# Table of crystals that contain caesium with their Debye temperature and elastic constant C44

Here we compare 17 crystals that contain caesium by their Debye temperature and elastic constant C44. All values come from calculations with MACE-MPA-0 in MACE.

```
crystal         structure  elastic Debye temperature (K)  C44 (GPa)
CsNb2BiO7          P4/mmm                          318.7      18.79
CsAu3Se2            P-3m1                           67.2       4.89
CsTe2Se6             R-3m                           96.3       2.22
Cs2NaMoF6           Fm-3m                          266.9      23.69
CsV2P2             I4/mmm                          286.5      39.56
Cs4CaPb3Br12        Im-3m                          135.2       4.97
CsNaNb2O6          P4/mmm                          582.9      78.96
Cs2SnCl6            Fm-3m                          139.0       5.41
Cs2AuAsI6          P4/mmm                          122.6       5.04
CsNaI2              P-3m1                          109.8       6.11
Cs2K3CuTeO2         P-4m2                          166.8       6.46
Cs2AuSbI6          P4/mmm                          112.7       5.37
Cs2PtH6             Fm-3m                          166.6       7.62
CsErS4             P4/nbm                          236.4      14.40
Cs2K3AgTeO2         P-4m2                          172.9       8.25
CsP2          cubic Laves                          270.1      13.68
Cs2AuBiI6          P4/mmm                          108.7       5.24
```

- Of all entries, CsNaNb2O6 has the highest Debye temperature, at 582.9 K, and CsAu3Se2 the lowest Debye temperature, at 67.2 K.
- The elastic constant C44 and the Debye temperature tend to rise together: a higher elastic constant C44 usually comes with a higher Debye temperature.
- CsNaI2 runs against this tendency: its elastic constant C44 is higher than that of Cs4CaPb3Br12 (6.11 GPa against 4.97 GPa), yet its Debye temperature is lower (109.8 K against 135.2 K).
- The 3 crystals that contain sodium have a mean Debye temperature of 319.9 K, the others a mean of 171.4 K.